A data brief on crystals that contain indium: formation energy, volume per atom, density and density of states near the Fermi level

We calculated the formation energy, volume per atom, density and density of states near the Fermi level of 8 crystals that contain indium with PBE, using the unnamed plane-wave code. The results are summarized in the table.

| crystal | formation energy (eV/atom) | volume per atom (Å³) | density (g/cm³) | DOS within 0.2 eV of the Fermi level (states/eV per atom) |
|---|---|---|---|---|
| InCu6Sn (Pmm2) | 0.264 | 15.575 | 8.19 | 0.360 |
| Mn2In2N3Cl3 (P-6m2) | -0.037 | 17.058 | 4.75 | 0.156 |
| Mg3ZnIn2 (P-62m) | -0.037 | 22.491 | 4.53 | 0.383 |
| In3Au2Pd (R3m) | -0.214 | 23.026 | 10.15 | 0.423 |
| YGaIn2As4 (Pmm2) | -0.310 | 23.223 | 6.15 | 0.505 |
| In2PdPt (C2/m) | -0.324 | 18.765 | 11.75 | 0.369 |
| In2Pt (I4/mcm) | -0.389 | 21.152 | 11.11 | 0.382 |
| AlInO3 (cubic perovskite) | -1.797 | 10.267 | 6.14 | 0.268 |

As a rule, the volume per atom is larger where the density of states near the Fermi level is higher, though the trend is not strict. One exception is InCu6Sn. Its density of states near the Fermi level of 0.360 states/eV per atom is higher than the 0.156 states/eV per atom of Mn2In2N3Cl3, but its volume per atom, 15.575 Å³, is smaller than that of Mn2In2N3Cl3, 17.058 Å³. Of all entries, AlInO3 shows the smallest volume per atom, 10.267 Å³, while YGaIn2As4 shows the largest, 23.223 Å³.